**Manganese-doped crystals that contain germanium: maximum atomic spin moment, change in volume per atom and distance to the site's neighbours**

The data set covers 9 manganese-doped crystals that contain germanium. For each of them it gives the maximum atomic spin moment, change in volume per atom and distance to the site's neighbours, calculated with PBEsol using GPAW.

```
crystal,crystal structure,defect,max. spin moment of an atom (μB),change in volume (%),mean distance to neighbours (Å)
SiGe3,C2/m,"Mn-doped, cell of 32 atoms",2.971,0.19,2.38
SiGe5,C222_1,"Mn-doped, cell of 24 atoms",3.042,0.28,2.39
SiGe,Cm,"Mn-doped, cell of 30 atoms",3.017,0.15,2.39
SiGe7,Cm,"Mn-doped, cell of 32 atoms",3.060,0.17,2.40
SiGe2,F222,"Mn-doped, −1% biaxial strain in the (110) plane, cell of 30 atoms",3.054,0.87,2.40
GeSn,R-3m,"Mn-doped, cell of 28 atoms",3.159,-3.88,2.52
MoSiGe,I4mm,"Mn-doped, cell of 27 atoms",0.557,-1.08,2.62
SiGe3Sn4,P3m1,"Mn-doped, +3% biaxial strain in the (0001) plane, cell of 32 atoms",3.436,-1.59,2.63
WGe2,I4/mmm,"Mn-doped, cell of 27 atoms",1.055,-0.87,2.68
```

Across the table, a smaller distance to the site's neighbours is mostly found in crystals whose change in volume per atom is larger. Not every pair follows this. Mn-doped WGe2 has a larger change in volume per atom than Mn-doped GeSn, -0.87 % against -3.88 %, yet its distance to the site's neighbours is larger: 2.68 Å against 2.52 Å. Of all entries, Mn-doped SiGe2 has the largest change in volume per atom (0.87 %) and Mn-doped GeSn the smallest (-3.88 %).